For 10 point defects in crystals that contain phosphorus, the density of states near the Fermi level, defect formation energy and outward shift of the neighbours were calculated with r2SCAN in the unnamed code. The values are collected in the following table.

```
crystal     crystal structure                                               defect  DOS within 0.4 eV of the Fermi level (states/eV per atom)  defect formation energy (eV)  mean outward shift of neighbours (Å)
ZrFe4P2              P4_2/mnm                         Fe vacancy, cell of 27 atoms                                                      0.574                           1.1                                  -0.1
TiP                 rock salt                          P vacancy, cell of 31 atoms                                                      0.633                           2.2                                   0.2
TaNbP2                     Cm            P vacancy (site 6 of 6), cell of 35 atoms                                                      0.274                           4.4                                   0.0
Nb2AsP                   Imm2  Nb vacancy (next to 2 As and 4 P), cell of 35 atoms                                                      0.420                           4.2                                   0.0
In2SbP                    R3m                          P vacancy, cell of 27 atoms                                                      0.233                           2.4                                  -0.3
AlGaPN                   Pmm2                          N vacancy, cell of 31 atoms                                                      0.098                           3.0                                   0.1
MgZn2As2P4              P-42m                  As-on-Mg antisite, cell of 36 atoms                                                      0.275                           1.8                                   0.0
Ti5Ni4P4                 I4/m           Ti vacancy (4-fold site), cell of 25 atoms                                                      0.702                           3.2                                   0.0
CaCuP                P6_3/mmc                         Ca vacancy, cell of 23 atoms                                                      0.201                           3.7                                   0.0
TaNb3AsP3                Pmm2  Nb vacancy (next to 4 As and 2 P), cell of 31 atoms                                                      0.388                           3.9                                   0.0
```

Among these crystals, the Ti vacancy in Ti5Ni4P4 has the highest density of states near the Fermi level, at 0.702 states/eV per atom, and the N vacancy in AlGaPN the lowest, at 0.098 states/eV per atom. No clear trend connects the density of states near the Fermi level with the defect formation energy among these crystals.